## Computed volume per atom and density for crystals that contain niobium

With HSE12s in the unnamed code, the volume per atom and density were calculated for 10 crystals that contain niobium. The table collects the results. Mean atomic masses are derived from the formulas and do not come from the calculations.

```
crystal	structure	mean atomic mass (u)	volume per atom (Å³)	density (g/cm³)
NbN	NiAs type	53.46	10.37	8.557
TaNb7N8	P-6m2	58.96	10.38	9.430
Ta5Nb3N8	Amm2	80.97	10.41	12.917
Ta7NbN8	P-6m2	91.98	10.42	14.654
NbCr2	cubic Laves	65.63	13.39	8.139
NbW2Si6	C222	69.90	13.55	8.567
NbRuGe	P-6m2	88.87	15.03	9.816
Nb2CrMo3	R-3m	87.61	16.01	9.084
NbMo2	cubic Laves	94.94	16.78	9.393
TaNbGe	I4/mmm	115.50	17.15	11.184
```

A higher mean atomic mass usually goes with a larger volume per atom in this table, with some exceptions. Not every pair follows this. Ta5Nb3N8 has a higher mean atomic mass than NbCr2, 80.97 u against 65.63 u, yet its volume per atom is smaller: 10.41 Å³ against 13.39 Å³. The 4 crystals that contain nitrogen have a mean volume per atom of 10.39 Å³. For the others, the mean is 15.32 Å³.